# Calculated maximum atomic spin moment and gap between filled and empty levels for point defects in crystals that contain manganese

For each of 9 point defects in crystals that contain manganese, the table gives the maximum atomic spin moment and gap between filled and empty levels as calculated with LAK in VASP 6.6.1. I took the structures from an earlier relaxation with PBEsol.

```
crystal   crystal structure                        defect  max. spin moment of an atom (μB)  gap between filled and empty levels (eV)
Li2MnO2               P-3m1                         25% N                             4.494                                     0.000
MnO                    R-3m   O vacancy, cell of 27 atoms                             4.455                                     1.521
MnCr2O4              spinel    Bi-doped, cell of 28 atoms                             4.373                                     0.000
MnWO4                  P2/c    Mo-doped, cell of 24 atoms                             4.410                                     0.752
MnS                    R-3m     O-doped, cell of 28 atoms                             4.321                                     1.786
Mn2SeS                 R-3m  Se vacancy, cell of 27 atoms                             4.279                                     0.037
K2V2MnO7            P-42_1m    Zr-doped, cell of 24 atoms                             4.261                                     0.354
MnSe              NiAs type  Se vacancy, cell of 35 atoms                             4.332                                     0.524
TiMnO3                  R3c  Mn vacancy, cell of 39 atoms                             4.401                                     0.274
```

Across the table, the gap between filled and empty levels and the maximum atomic spin moment vary without a clear pattern between them.